### Calculated densities of states near the Fermi level of crystals of space group C2/m that contain iridium

Using Quantum ESPRESSO 7.5 with PBEsol, the densities of states near the Fermi level were calculated for 9 crystals of space group C2/m that contain iridium, and the results are collected below. Unlike the other columns, the mean atomic mass is determined by the formula alone.

| crystal | mean atomic mass (u) | DOS within 0.2 eV of the Fermi level (states/eV per atom) |
|---|---|---|
| RhIr3 | 170 | 0.969 |
| Cu2AgIr | 107 | 0.664 |
| Ni2Ir3 | 139 | 1.370 |
| Mn2CoIr | 90 | 1.471 |
| Cu3Ir | 96 | 0.679 |
| Y3Ga2Ir2Sb2 | 115 | 0.465 |
| Al4Cu5Ir | 62 | 0.358 |
| IrTe2 | 149 | 0.198 |
| Pd2RhIr | 127 | 1.468 |

Comparing mean atomic mass with density of states near the Fermi level across the table reveals no clear trend. For the 3 crystals that contain copper, the density of states near the Fermi level averages 0.567 states/eV per atom. The remaining crystals average 0.990 states/eV per atom. The highest density of states near the Fermi level in the table belongs to Mn2CoIr (1.471 states/eV per atom). The lowest belongs to IrTe2 (0.198 states/eV per atom).